Comparison of net spin moment per atom and degree of spin polarisation near the Fermi level across crystals that contain iron

This table collects the net spin moment per atom and degree of spin polarisation near the Fermi level of 9 crystals that contain iron. The values come from PBE calculations carried out in VASP 6.6.1. The geometries come from an earlier relaxation with PBEsol.

```
crystal    structure  net moment per atom (μB)  degree of spin polarisation (%)
Fe3CoAu2        P3m1                      1.62                             72.4
MnFeGe2         P2_1                      0.76                             64.5
Ba2TaFeO6     P4/mmm                      0.40                             51.4
Ga2FeTe4       P-42m                      0.55                             49.9
V2MnFe        P4/mmm                      0.15                             47.5
Zn2Fe3Au       P-3m1                      1.20                             45.5
Fe2NiPt         Cmmm                      1.59                             41.1
Fe2N3          P-3m1                      0.86                             38.0
FePt          P4/mmm                      1.60                             36.5
```

The degree of spin polarisation near the Fermi level ranges from 36.5 % for FePt to 72.4 % for Fe3CoAu2. No clear relation between net spin moment per atom and degree of spin polarisation near the Fermi level is apparent in this table. Fe3CoAu2 and FePt have nearly the same net spin moment per atom, 1.62 μB and 1.60 μB, but clearly different degrees of spin polarisation near the Fermi level, 72.4 % and 36.5 %.